Crystals of space group Cm that contain phosphorus: volume per atom and Poisson's ratio

The table lists the volume per atom and Poisson's ratio of 8 crystals of space group Cm that contain phosphorus, calculated with r2SCAN in VASP. The mean atomic mass follows from the chemical formula alone and did not need any calculation.

| crystal | volume per atom (Å³) | mean atomic mass (u) | Poisson's ratio |
|---|---|---|---|
| In3SbAsP | 29.584 | 95.35 | 0.28 |
| In2CdSnAs3P | 27.704 | 89.56 | 0.29 |
| In2CdSnAsP3 | 26.292 | 78.58 | 0.29 |
| Ga3SbAsP | 23.729 | 72.80 | 0.23 |
| GaIn2AsP2 | 24.667 | 72.71 | 0.27 |
| AlIn2AsP2 | 24.618 | 65.58 | 0.27 |
| Al3SbAsP | 24.065 | 51.43 | 0.26 |
| B3SbAsP | 14.296 | 43.35 | 0.14 |

The series B3SbAsP 0.14, Al3SbAsP 0.26, Ga3SbAsP 0.23, In3SbAsP 0.28 replaces one element by the next in its group, yet the Poisson's ratio rises at some steps and falls at others. In most cases, a crystal with a higher Poisson's ratio also has a larger volume per atom.

Compare In2CdSnAsP3 with In3SbAsP. The Poisson's ratio of In2CdSnAsP3 is higher (0.29 against 0.28), while its volume per atom is smaller (26.292 Å³ against 29.584 Å³). The 5 crystals that contain indium have a mean Poisson's ratio of 0.28. For the others, the mean is 0.21.